This table contains the minimum direct gap, ionisation energy and electron affinity of 7 sheets that contain tin. All values were obtained from calculations with SCAN in VASP 6.6.1. The calculations were performed on crystal structures that had first been relaxed with rev-vdW-DF2.

| crystal | form | minimum direct gap (eV) | ionisation energy (eV) | electron affinity (eV) |
|---|---|---|---|---|
| SnSe | single layer | 1.104 | 4.436 | 3.33 |
| SnSb2Te4 | 2 layers | 0.371 | 4.742 | 4.37 |
| SnBiSbTe4 | 2 layers | 0.469 | 4.846 | 4.38 |
| SnPbO2 | single layer | 3.015 | 4.883 | 1.98 |
| Sn2AsBr | single layer | 1.059 | 5.295 | 4.63 |
| SnO | 2 layers | 2.725 | 5.466 | 3.08 |
| SnPS3 | single layer | 2.176 | 6.007 | 4.07 |

The largest minimum direct gap in the table belongs to SnPbO2, at 3.015 eV, while the smallest is that of SnSb2Te4, at 0.371 eV. The minimum direct gap and the electron affinity tend to move in opposite directions: crystals with a larger minimum direct gap mostly show a smaller electron affinity. The tendency does not hold for Sn2AsBr and SnSb2Te4. The minimum direct gap is 1.059 eV for Sn2AsBr and 0.371 eV for SnSb2Te4, but the electron affinity of Sn2AsBr, 4.63 eV, is larger than the 4.37 eV of SnSb2Te4.